### Crystals of space group P-62m that contain antimony and their calculated formation energy, maximum atomic spin moment and mean nearest-neighbour distance

For 6 crystals of space group P-62m that contain antimony, the formation energy, maximum atomic spin moment and mean nearest-neighbour distance given in the table were obtained from PBEsol calculations performed with VASP.

| crystal | formation energy (eV/atom) | max. spin moment of an atom (μB) | mean nearest-neighbour distance (Å) |
|---|---|---|---|
| Li6CoSb2 | -0.14 | 1.35 | 2.726 |
| Mn2NiAuSb2 | 0.19 | 3.72 | 2.630 |
| Mn2NiPtSb2 | 0.01 | 3.52 | 2.598 |
| V3Sb2Se3 | -0.19 | 1.23 | 2.555 |
| CrNiSb | 0.07 | 3.08 | 2.551 |
| FeNiSb | 0.09 | 2.15 | 2.504 |

The mean nearest-neighbour distance does not follow the formation energy in any evident way across this set. Of all entries, Li6CoSb2 shows the largest mean nearest-neighbour distance, 2.726 Å, and FeNiSb the smallest, 2.504 Å.